**Electron affinity and band gap across films with (10-10) faces**

The electron affinity and band gap in this table came from HSE06 calculations run in VASP, one for each of the 12 films with (10-10) faces. The structures we used had already been relaxed with PBEsol, a different method from the one used here.

\begin{tabular}{lrrrr}
\hline
crystal & crystal structure & film & electron affinity (eV) & band gap (eV) \\
\hline
BN(10-10) & wurtzite & 8.8 Å & 2.029 & 5.17 \\
SiC(10-10) & P6\_3mc & 10.7 Å, H-capped & 2.060 & 3.57 \\
SnC(10-10) & wurtzite & 6.1 Å, H-capped & 1.849 & 3.30 \\
Al2S3(10-10) & R-3c & 7.0 Å & 3.702 & 3.23 \\
AlInO3(10-10) & P6\_3/mmc & 8.5 Å & 3.862 & 2.90 \\
ZnSe(10-10) & – & 10 Å, Se at the surface & 3.403 & 2.85 \\
CdSe(10-10) & – & 15 Å, Se at the surface & 4.260 & 1.96 \\
Zn3TeS2(10-10) & – & 10 Å, Te at the surface & 3.019 & 1.77 \\
Cd4TeSe3(10-10) & – & 15 Å, Te at the surface & 4.108 & 1.45 \\
NaSnSb(10-10) & P6\_3mc & 3.7 Å & 3.856 & 1.06 \\
GaSb(10-10) & wurtzite & 14.9 Å & 3.767 & 1.02 \\
Sn2PbSe2S(10-10) & P-3m1 & 14.5 Å & 4.060 & 0.55 \\
\hline
\end{tabular}

As a tendency rather than a strict rule, the crystals with the larger electron affinities had the smaller band gaps. Take CdSe(10-10) and GaSb(10-10). CdSe(10-10) had a larger electron affinity (4.260 eV vs. 3.767 eV) but a larger band gap (1.96 eV vs. 1.02 eV), which went against the trend. We saw the same thing again with AlInO3(10-10) and Zn3TeS2(10-10). Of the two, AlInO3(10-10) had the larger electron affinity (3.862 eV versus 3.019 eV), and still it had the larger band gap, 2.90 eV versus 1.77 eV. With almost equal electron affinities (3.702 eV for Al2S3(10-10), 3.767 eV for GaSb(10-10)), the two still differed clearly in band gap, 3.23 eV against 1.02 eV.